Crystals of four elements: elastic constant C44, shear modulus, elastic constant C33 and minimum optical phonon frequency

For 9 crystals of four elements, the table gives the elastic constant C44, shear modulus, elastic constant C33 and minimum optical phonon frequency as calculated with PET-MAD-S 1.6 in UPET 0.3.1.

| crystal | structure | C44 (GPa) | shear modulus (GPa) | C33 (GPa) | min. optical phonon at Γ (cm⁻¹) |
|---|---|---|---|---|---|
| LaAlGaSb3 | P3m1 | 12 | 18 | 92.9 | 30.9 |
| Mg4TeSe2S | P3m1 | 15 | 17 | 72.5 | 39.0 |
| Li2MoGeSe6 | R-3 | 15 | 20 | 92.8 | -125.1 |
| MgZn2Hg3S6 | P3m1 | 17 | 19 | 109.6 | 19.1 |
| AlInSbAs | R3m | 21 | 25 | 99.5 | 49.9 |
| GaIn2As2P | P3m1 | 28 | 31 | 123.6 | 31.6 |
| Hf2GeSnC2 | P3m1 | 38 | 36 | 185.7 | 49.2 |
| Si3Ge3Sn2C2 | R3m | 43 | 44 | 195.9 | 43.8 |
| Sr2VAlO6 | P4/mmm | 142 | 124 | 280.6 | -275.6 |

At the top of the range for minimum optical phonon frequency stands AlInSbAs with 49.9 cm⁻¹. At the bottom stands Sr2VAlO6 with -275.6 cm⁻¹. In this table, elastic constant C44 and minimum optical phonon frequency show no clear relation. We list imaginary phonon frequencies as negative numbers here. Any negative entry shows that the structure is unstable in this form.